# Table of band gap, lattice parameter a and density: crystals of space group Fm-3m that contain chlorine

AM05 calculations in VASP gave the band gap, lattice parameter a and density listed here for 7 crystals of space group Fm-3m that contain chlorine. Measured band gaps are usually larger than those from AM05.

| crystal | band gap (eV) | a (Å) | density (g/cm³) |
|---|---|---|---|
| Cs2YAgCl6 | 3.73 | 10.692 | 3.670 |
| Cs2TiCl6 | 2.27 | 10.507 | 3.014 |
| TiNbCl6 | 0.00 | 9.581 | 2.669 |
| Cs2MoCl6 | 0.00 | 10.507 | 3.290 |
| Cs2WCl6 | 0.00 | 10.449 | 3.856 |
| Cs2HfCl6 | 4.25 | 10.675 | 3.587 |
| Cs2SnCl6 | 2.84 | 10.687 | 3.250 |

The lattice parameter a is largest for Cs2YAgCl6, at 10.692 Å, and smallest for TiNbCl6, at 9.581 Å. The band gap mostly rises with the lattice parameter a: a larger lattice parameter a tends to come with a larger band gap. Compare Cs2YAgCl6 and Cs2HfCl6: the lattice parameter a is 10.692 Å against 10.675 Å, so larger for Cs2YAgCl6, but the band gap of Cs2YAgCl6, 3.73 eV, is smaller than the 4.25 eV of Cs2HfCl6.